# Calculated elastic constant C13, shear modulus, maximum zone-centre phonon frequency without LO shift and volume per atom of crystals that contain carbon

This table contains 8 crystals that contain carbon. Their elastic constant C13, shear modulus, maximum zone-centre phonon frequency without LO shift and volume per atom were computed in UPET 0.3.1 with PET-OMAD-S.

```
crystal     structure  C13 (GPa)  shear modulus (GPa)  max. phonon at Γ, no LO shift (cm⁻¹)  volume per atom (Å³)
TaNb2WC2         P3m1        150                 85.5                                   662                  13.3
ZrHf3Al2C2       P3m1         66                 88.4                                   596                  16.4
Ti3Mo3C2O4      P-3m1        218                100.1                                   688                  10.0
HfMoAsC          P3m1        144                101.6                                   593                  14.1
Ta3VMoC5          R3m        229                157.3                                   695                  10.4
Hf3CN2         I4/mmm        101                167.4                                   600                  11.7
Hf4TaC5          R-3m        152                170.3                                   680                  11.9
NbMo2CN2        P-6m2        201                191.7                                   662                  10.2
```

A tendency is seen for the maximum zone-centre phonon frequency without LO shift to rise with the elastic constant C13: a higher elastic constant C13 mostly goes with a higher maximum zone-centre phonon frequency without LO shift. This tendency is not followed by HfMoAsC and ZrHf3Al2C2. Although HfMoAsC has the higher elastic constant C13 (144 GPa, compared with 66 GPa for ZrHf3Al2C2), its maximum zone-centre phonon frequency without LO shift of 593 cm⁻¹ is lower than the 596 cm⁻¹ of ZrHf3Al2C2. Of all entries, Ta3VMoC5 has the highest elastic constant C13, at 229 GPa, while ZrHf3Al2C2 has the lowest, at 66 GPa. Averaged over the 4 crystals that contain hafnium, the elastic constant C13 is 116 GPa, while the remaining crystals average 200 GPa.